### Defect formation energy and outward shift of the neighbours calculated for aluminium vacancies

Using UPET 0.3.1 with PET-OMat-S, we calculated the defect formation energy and outward shift of the neighbours of 9 aluminium vacancies. The table summarizes the values.

```
crystal     crystal structure                                                                 defect  defect formation energy (eV)  mean outward shift of neighbours (Å)
Al2Ga2GeO8                 Cm                             Al vacancy (4-fold site), cell of 25 atoms                          11.9                                 0.184
AlAs                   Cmc2_1  Al vacancy, −1% biaxial strain in the (10-10) plane, cell of 31 atoms                           4.0                                -0.210
Hf2Al3Cu                 R-3m                                           Al vacancy, cell of 23 atoms                           2.5                                -0.070
TiAl                   P4/mmm                                           Al vacancy, cell of 31 atoms                           1.7                                -0.004
Al2Se3                     Cc                             Al vacancy (site 2 of 2), cell of 29 atoms                           1.6                                -0.258
TiNbAl12W2               Pmmm                             Al vacancy (site 1 of 6), cell of 31 atoms                           1.2                                -0.043
ThAl3                P6_3/mmc                                           Al vacancy, cell of 23 atoms                           0.9                                -0.007
AlAg3              Cu3Au type                                           Al vacancy, cell of 31 atoms                           0.7                                -0.008
TiAl3                    Cmmm                  Al vacancy (next to 10 Al and 2 Ti), cell of 35 atoms                           0.5                                -0.035
```

Of the crystals in the table, the Al vacancy in Al2Ga2GeO8 has the largest outward shift of the neighbours, at 0.184 Å, and the Al vacancy in Al2Se3 has the smallest, at -0.258 Å. Knowing the outward shift of the neighbours of a crystal in this table says little about its defect formation energy.

Defect energies are for neutral defects, with atoms exchanged with the pure elements.